### Calculated maximum atomic spin moment and volume per atom for crystals that contain cobalt

The following table covers 12 crystals that contain cobalt and gives their maximum atomic spin moment and volume per atom as calculated with PBEsol in VASP 6.6.1. The mean atomic mass column reflects the formula of each crystal, not a computed value.

| crystal | structure | mean atomic mass (u) | max. spin moment of an atom (μB) | volume per atom (Å³) |
|---|---|---|---|---|
| LiCoO2 | P4/mmm | 24.47 | 1.76 | 7.76 |
| CaLaCo2O6 | Fm-3m | 39.28 | 1.57 | 10.48 |
| CoNiCu2 | Imm2 | 61.18 | 1.55 | 10.87 |
| Co6NiIr | P-6m2 | 75.56 | 1.58 | 10.90 |
| MnCoNi9Pt | P4mm | 69.77 | 3.20 | 10.98 |
| FeCo5NiPt | Immm | 75.54 | 2.75 | 11.19 |
| CoNi2Ru | F-43m | 69.35 | 1.65 | 11.40 |
| InCo3NiCu3 | P-6m2 | 67.62 | 1.43 | 11.91 |
| Al2CoCu | P3m1 | 44.11 | 1.69 | 13.01 |
| Al8CoNiPt2Ru4 | I4/mmm | 70.50 | 0.57 | 13.06 |
| Ti2CoCu2Pt2Ru | Pmmm | 96.62 | 0.00 | 13.13 |
| Ta4Co4NiRu | P4/mmm | 111.93 | 1.18 | 13.53 |

A higher mean atomic mass usually goes with a larger volume per atom in this set. One exception is Co6NiIr compared with Al2CoCu. Its mean atomic mass is higher (75.56 u against 44.11 u), while its volume per atom is smaller (10.90 Å³ against 13.01 Å³). Splitting the table, the 4 crystals that contain ruthenium give a mean volume per atom of 12.78 Å³, the remaining ones 10.89 Å³.